For 6 crystals of two elements, the transverse speed of sound, lattice thermal conductivity at 300 K and maximum zone-centre phonon frequency without LO shift were calculated with PET-OMAD-S in UPET and collected in the table below. Unlike the other columns, the mean atomic mass came directly from the formula of each crystal.

\begin{tabular}{lrrrrr}
\hline
crystal & structure & transverse speed of sound (km/s) & lattice thermal conductivity at 300 K (W/(m K)) & max. phonon at Γ, no LO shift (cm⁻¹) & mean atomic mass (u) \\
\hline
Ge11Pb3 & R3m & 1.9 & 3.5 & 261.92 & 101.5 \\
Si3Sn & R3m & 3.1 & 35.4 & 452.75 & 50.7 \\
HfO2 & P2\_1/c & 3.1 & 11.5 & 750.61 & 70.2 \\
Si7Sn & Amm2 & 3.7 & 30.9 & 481.75 & 39.4 \\
Al4C3 & R-3m & 6.0 & 22.0 & 844.59 & 20.6 \\
SiC & P6\_3mc & 7.4 & 356.3 & 910.48 & 20.0 \\
\hline
\end{tabular}

The transverse speed of sound ranged from 1.9 km/s for Ge11Pb3 to 7.4 km/s for SiC. Where the mean atomic mass was higher, the transverse speed of sound was mostly lower.